We look at 15 crystals of three elements in this table. The mean nearest-neighbour distance, elastic constant C11 and elastic constant C44 were calculated with MACE-MPA-0, using MACE.

```
crystal,structure,mean nearest-neighbour distance (Å),C11 (GPa),C44 (GPa)
Cs3NbO8,I-42m,1.93,58.54,11.38
TiSiC2,R3m,1.93,285.76,57.40
Nb2Si3C5,R3m,1.96,296.23,10.05
Ti2Al3C4,P6_3/mmc,2.04,427.39,133.79
HfMoC,P3m1,2.18,361.99,21.93
Hf3NbC4,R-3m,2.30,547.10,207.55
HfFeB,P-62m,2.32,352.40,142.29
Al6As5P,P3m1,2.46,133.09,30.14
FeCo2Ni3,P4mm,2.48,347.51,128.54
Li6CuCl8,Fm-3m,2.52,37.95,19.39
CoNiTe4,P-3m1,2.58,112.73,12.22
TiRu6Mo,P-6m2,2.70,416.22,97.37
Nb6InPb,Pm-3,2.74,203.18,57.01
GaIn4Sb5,R3m,2.81,71.91,15.55
ZnPb3S4,R-3m,2.86,32.40,18.12
```

Compare the elastic constant C11 with the elastic constant C44. On the whole, a higher elastic constant C11 comes with a higher elastic constant C44. Compare Nb2Si3C5 with Li6CuCl8. The elastic constant C11 is 296.23 GPa for Nb2Si3C5 and 37.95 GPa for Li6CuCl8. By the tendency, you would expect the opposite of what we find: the elastic constant C44 of Nb2Si3C5 is lower, 10.05 GPa against 19.39 GPa.

HfMoC against TiSiC2 breaks the tendency too. The elastic constant C11 is 361.99 GPa for HfMoC and 285.76 GPa for TiSiC2, so HfMoC has the higher elastic constant C11. Even so, HfMoC has the lower elastic constant C44, with 21.93 GPa against 57.40 GPa. Among the crystals that contain hafnium, 3 in all, the mean elastic constant C44 is 123.92 GPa. Among the others it is 49.25 GPa. Of all crystals here, Hf3NbC4 has the highest elastic constant C44: 207.55 GPa. Nb2Si3C5 has the lowest elastic constant C44: 10.05 GPa.